The table lists the product of resistivity and mean free path and basal-plane Drude plasma energy of 6 crystals of four elements, calculated with r2SCAN in the unnamed code. Mean atomic masses come from the chemical formulas, not from the calculations.

```
crystal,structure,resistivity × mean free path (×10⁻¹⁶ Ω m²),basal-plane Drude plasma energy (eV),mean atomic mass (u)
AuPd2SnSb,P3m1,13.278,5.6,130.06
Ti2W2SiGe,P4mm,12.227,4.7,94.02
ZrNb2CN2,P3m1,7.360,7.3,52.84
TaV2MoGe2,P4mm,11.019,4.2,87.34
TaVWC2,R3m,7.906,5.2,87.95
AlRhRuW,P4mm,8.132,6.2,103.70
```

The product of resistivity and mean free path ranges from 7.360 ×10⁻¹⁶ Ω m² for ZrNb2CN2 to 13.278 ×10⁻¹⁶ Ω m² for AuPd2SnSb. Where the mean atomic mass is higher, the product of resistivity and mean free path is usually larger as well. Compared with TaV2MoGe2, TaVWC2 has the higher mean atomic mass (87.95 u against 87.34 u) and still the smaller product of resistivity and mean free path (7.906 ×10⁻¹⁶ Ω m² against 11.019 ×10⁻¹⁶ Ω m²). With almost equal mean atomic mass, 87.34 u for TaV2MoGe2 and 87.95 u for TaVWC2, the two differ clearly in product of resistivity and mean free path: 11.019 ×10⁻¹⁶ Ω m² against 7.906 ×10⁻¹⁶ Ω m². Whether each of these crystals can be made is not settled by such calculations. Some of them exist only on paper.